Calculations with r2SCAN in VASP were carried out for 10 films with (100) faces. The table lists the resulting minimum direct gap and electron affinity.

\begin{tabular}{lrrrr}
\hline
crystal & crystal structure & film & minimum direct gap (eV) & electron affinity (eV) \\
\hline
Al2B3As5(100) & C2 & 12.4 Å & 1.08 & 3.732 \\
SrAgSF(100) & P4/nmm & 8.1 Å & 1.27 & 2.681 \\
MgHg2Te3(100) & I-4m2 & 6.9 Å & 1.29 & 3.977 \\
ZrS2(100) & Pca2\_1 & 9.6 Å & 1.68 & 2.959 \\
HfGeO4(100) & Cmmm & 12.9 Å & 1.75 & 6.493 \\
Cd2SeS(100) & Pmn2\_1 & 8.6 Å & 1.94 & 4.193 \\
ZnSiN2(100) & Pna2\_1 & 10.5 Å & 2.45 & 3.222 \\
TiGeO4(100) & P-42\_1m & 6.8 Å & 2.84 & 5.549 \\
Mg4Zn3O7(100) & C2/m & 9.5 Å & 3.00 & 2.296 \\
SrCl2(100) & Pnnm & 13.2 Å & 5.75 & 2.074 \\
\hline
\end{tabular}

The minimum direct gap and the electron affinity appeared unrelated for this set. Of all entries, SrCl2(100) had the largest minimum direct gap (5.75 eV) and Al2B3As5(100) the smallest (1.08 eV).